### Calculated formation energy and lattice parameter a of crystals of space group P-62m that contain arsenic

The values below are formation energy and lattice parameter a of 11 crystals of space group P-62m that contain arsenic, computed with PET-OMat-S as implemented in UPET 0.3.1.

| crystal | formation energy (eV/atom) | a (Å) |
|---|---|---|
| SrAs | -1.062 | 8.32 |
| Ba2NaLiAs2 | -0.891 | 8.05 |
| CaLiAs | -1.055 | 7.17 |
| Ca3Ag3AsP2 | -0.765 | 7.15 |
| Co2NiAuAs2 | 0.153 | 6.73 |
| CuRhAs | -0.163 | 6.50 |
| MnRhAs | -0.334 | 6.46 |
| Co2NiPdAs2 | -0.101 | 6.45 |
| Co2NiIrAs2 | -0.043 | 6.39 |
| MnFeAs | -0.197 | 6.33 |
| Fe2As | -0.043 | 6.03 |

Of all entries, SrAs has the largest lattice parameter a, 8.32 Å, and Fe2As the smallest, 6.03 Å. As a tendency, lattice parameter a and formation energy move in opposite directions across these crystals. Co2NiAuAs2 has a larger lattice parameter a than MnFeAs (6.73 Å against 6.33 Å), yet its formation energy is higher: 0.153 eV/atom against -0.197 eV/atom. Calculations like these do not tell whether every listed crystal can be made. Some have never been made and exist only on paper.